Using GPAW 26.7.0, the surface energy and ionisation energy were calculated at the PBE level for 11 films that contain sulfur, and the values are summarised in the following table.

| crystal | crystal structure | film | surface energy (J/m²) | ionisation energy (eV) |
|---|---|---|---|---|
| BaAg2S2(10-11) | P-3m1 | 13.5 Å | 0.5 | 4.78 |
| Mg3Se2S(11-20) | P3m1 | 8.3 Å | 0.5 | 6.24 |
| Mg2SeS(11-20) | P3m1 | 8.3 Å | 0.4 | 6.37 |
| Ba4In2Te2S5(100) | P4/mbm | 8.5 Å | 0.4 | 4.89 |
| Ga2SeS2(100) | Imm2 | 7.5 Å | 0.3 | 6.16 |
| Cd3Se2S(110) | Cmc2_1 | 8.5 Å | 0.3 | 5.92 |
| ZnCdHg2S4(010) | Cm | 8.2 Å | 0.2 | 5.85 |
| HgS(10-10) | P6_3mc | 11.0 Å | 0.2 | 5.53 |
| Cs2Rb2Se3S3(010) | Cm | 8.0 Å | 0.2 | 4.33 |
| GaInS3(010) | Cm | 5.7 Å | 0.1 | 6.00 |
| BiSI(010) | Pnma | 4.2 Å | 0.1 | 6.35 |

For the crystals in the table, the surface energy and the ionisation energy appear to be unrelated. Of the crystals considered, Mg2SeS(11-20) has the highest ionisation energy, at 6.37 eV, whereas Cs2Rb2Se3S3(010), at 4.33 eV, has the lowest.